**Computed volume per atom and Young's modulus across a set of crystals that contain selenium**

This table reports the volume per atom and Young's modulus of 8 crystals that contain selenium, calculated with MACE-MPA-0+D3(BJ) using MACE. Unlike the other columns, the mean atomic mass comes from the formula alone, not from the calculations.

| crystal | volume per atom (Å³) | Young's modulus (GPa) | mean atomic mass (u) |
|---|---|---|---|
| BiSbTe2Se (Pm) | 31.1 | 42.70 | 133.0 |
| SnSe2 (CdI2 type) | 25.8 | 40.07 | 92.2 |
| MgZnSe2 (R3m) | 24.4 | 54.87 | 61.9 |
| W3MoTe3SeS4 (Pm) | 20.4 | 90.85 | 103.1 |
| La4SeSO12 (C2) | 14.0 | 108.49 | 47.7 |
| MgZnCd2Se4 (Cm) | 26.6 | 40.90 | 78.8 |
| LiSbSe2 (Cm) | 22.7 | 48.13 | 71.7 |
| WMoSe3S (P3m1) | 19.7 | 87.78 | 91.5 |

Across the table, the Young's modulus ranges from 40.07 GPa for SnSe2 to 108.49 GPa for La4SeSO12. Crystals with a larger volume per atom tend to have a lower Young's modulus.

This does not hold for BiSbTe2Se compared with SnSe2. With a larger volume per atom, 31.1 Å³ versus 25.8 Å³, BiSbTe2Se nonetheless has a higher Young's modulus, 42.70 GPa versus 40.07 GPa. On average, crystals that contain sulfur (3 of them) show a Young's modulus of 95.71 GPa, and the others one of 45.33 GPa.